The table below lists the outward shift of the neighbours, maximum shift of a host atom and defect formation energy of 14 point defects in crystals that contain nitrogen, all calculated with PET-OMat-S in UPET.

| crystal | crystal structure | defect | mean outward shift of neighbours (Å) | max. shift of a host atom (Å) | defect formation energy (eV) |
|---|---|---|---|---|---|
| YAlIn2N4 | P3m1 | N vacancy (next to 1 Al), +1.5% biaxial strain in the (0001) plane, cell of 31 atoms | -0.1 | 0.079 | 3.14 |
| Zr4CN3 | C2/m | C-on-N antisite (site 2 of 2), cell of 32 atoms | 0.0 | 0.021 | 2.17 |
| Nb2CN | Imm2 | N vacancy, cell of 31 atoms | 0.0 | 0.037 | 3.77 |
| AlIn5N6 | P3m1 | In vacancy (site 1 of 5), cell of 35 atoms | 0.2 | 0.218 | 5.89 |
| Al2In2P3N | P3m1 | N-on-P antisite (next to 4 Al), cell of 32 atoms | -0.3 | 0.367 | 0.20 |
| Ge2SiN4 | Pm | N vacancy (site 8 of 8), cell of 27 atoms | -0.1 | 0.117 | 2.20 |
| HfMoCN | P3m1 | N vacancy, cell of 35 atoms | 0.0 | 0.033 | 3.80 |
| Sc3TiN4 | Pm-3m | Sc vacancy, cell of 31 atoms | 0.1 | 0.211 | 5.89 |
| TaNbVN3 | P3m1 | Nb-on-V antisite, cell of 24 atoms | 0.0 | 0.049 | 0.00 |
| Sc2InN3 | Immm | In vacancy, cell of 29 atoms | 0.1 | 0.113 | 4.19 |
| WMoN2 | Imm2 | Mo vacancy (site 2 of 2), cell of 23 atoms | 0.0 | 0.120 | -1.02 |
| Al2Ga4PN5 | P3m1 | N vacancy (site 3 of 5), cell of 35 atoms | -0.1 | 0.279 | 3.20 |
| Al3Ga2InN6 | Cm | N vacancy (next to 3 Al and 1 Ga), cell of 35 atoms | 0.0 | 0.056 | 4.12 |
| BC2N | Pmm2 | N-on-B antisite, cell of 32 atoms | 0.1 | 0.133 | 5.66 |

On the whole, the defect formation energy is higher where the outward shift of the neighbours is larger. This is a tendency, not a strict law. Exceptions exist, and the Nb-on-V antisite in TaNbVN3 and the N vacancy in Al2Ga4PN5 provide one. Although the Nb-on-V antisite in TaNbVN3 has the larger outward shift of the neighbours of the two, 0.0 Å against -0.1 Å, its defect formation energy of 0.00 eV is lower than that of the N vacancy in Al2Ga4PN5, 3.20 eV.

All defects considered here are neutral. Their energies refer to exchange of atoms with the pure elements.